## Calculated lattice thermal conductivity at 300 K, volume per atom and formation energy for crystals that contain cadmium

We calculated the lattice thermal conductivity at 300 K, volume per atom and formation energy of 15 crystals that contain cadmium. The method was PET-MAD-S 1.6. The program was UPET 0.3.1. The results are collected in the table below.

| crystal | structure | lattice thermal conductivity at 300 K (W/(m K)) | volume per atom (Å³) | formation energy (eV/atom) |
|---|---|---|---|---|
| MgCdTe2 | P-4m2 | 6.2 | 34.4 | -0.838 |
| Cd4Te3Se | P-4m2 | 4.2 | 33.6 | -0.619 |
| Cd4Te2SeS | P3m1 | 3.1 | 30.9 | -0.654 |
| Cd2TeS | P-4m2 | 5.2 | 30.0 | -0.666 |
| MgCdSe2 | P3m1 | 8.6 | 27.5 | -1.117 |
| Zn3CdTe2Se2 | P3m1 | 5.0 | 27.1 | -0.656 |
| Cd2SeS | P-4m2 | 9.3 | 27.0 | -0.791 |
| Cd4SeS3 | Pmm2 | 7.8 | 26.2 | -0.809 |
| Cd2HgS3 | I-4m2 | 1.2 | 25.6 | -0.626 |
| CdAs2 | I4_122 | 3.1 | 25.6 | -0.137 |
| MgCd2S3 | I-4m2 | 9.1 | 24.4 | -1.111 |
| ZnCd2SeS2 | I-4m2 | 5.8 | 24.3 | -0.845 |
| ZnCdSeS | Pmm2 | 9.2 | 23.9 | -0.850 |
| CaCd2P2 | P-3m1 | 3.5 | 22.4 | -0.725 |
| CdF2 | fluorite | 4.6 | 13.0 | -2.520 |

A pattern appears when we sort by lattice thermal conductivity at 300 K. As the lattice thermal conductivity at 300 K becomes higher, the formation energy mostly becomes lower. Some crystals may break the pattern. Take Cd2SeS and CdF2 as a counterexample. Their lattice thermal conductivity at 300 K values are 9.3 W/(m K) and 4.6 W/(m K). Their formation energy values are -0.791 eV/atom and -2.520 eV/atom. So Cd2SeS has the higher lattice thermal conductivity at 300 K, but its formation energy is higher. The lattice thermal conductivity at 300 K is highest for Cd2SeS. Its value is 9.3 W/(m K). The lattice thermal conductivity at 300 K is lowest for Cd2HgS3. Its value is 1.2 W/(m K).